Table of minimum direct gap and electron affinity for films that contain potassium

In this experiment the minimum direct gap and electron affinity of 13 films that contain potassium were computed with PBE, and VASP 6.6.1 was used for all runs. The table collects the results.

```
crystal	crystal structure	film	minimum direct gap (eV)	electron affinity (eV)
KMgAs(100)	P4/nmm	11.4 Å	0.87	2.8
KTlI2(110)	P4/mmm	6.1 Å	2.80	2.6
K2Sn2SbAs(11-20)	P3m1	4.3 Å	0.69	2.5
KLuS2(11-20)	R-3m	8.0 Å	2.63	2.1
KYF4(11-20)	R-3m	6.0 Å	6.23	2.0
K4NaCl5(100)	C2/m	6.4 Å	3.02	2.0
KLaHf2O6(100)	Imm2	5.9 Å	3.67	1.9
KNaTe(001)	Pnma	18.8 Å	1.81	1.8
K2SiF6(110)	Fm-3m	8.8 Å	6.61	1.7
K3BrCl2(001)	Immm	20.7 Å	4.21	1.4
RbKCl2(110)	–	9 Å, Rb at the surface	4.27	1.3
KCl(110)	CsCl type	16.3 Å	4.24	1.3
Rb2KF3(001)	–	8 Å, Rb at the surface	4.76	0.7
```

In most pairs of crystals, the one with the larger electron affinity has the smaller minimum direct gap. Compare KYF4(11-20) with K3BrCl2(001): although KYF4(11-20) has the larger electron affinity, 2.0 eV as opposed to 1.4 eV, its minimum direct gap (6.23 eV) is larger than that of K3BrCl2(001) (4.21 eV). The minimum direct gap spans from 0.69 eV for K2Sn2SbAs(11-20) to 6.61 eV for K2SiF6(110). The 3 crystals that contain fluorine have a mean minimum direct gap of 5.87 eV, the others one of 2.82 eV.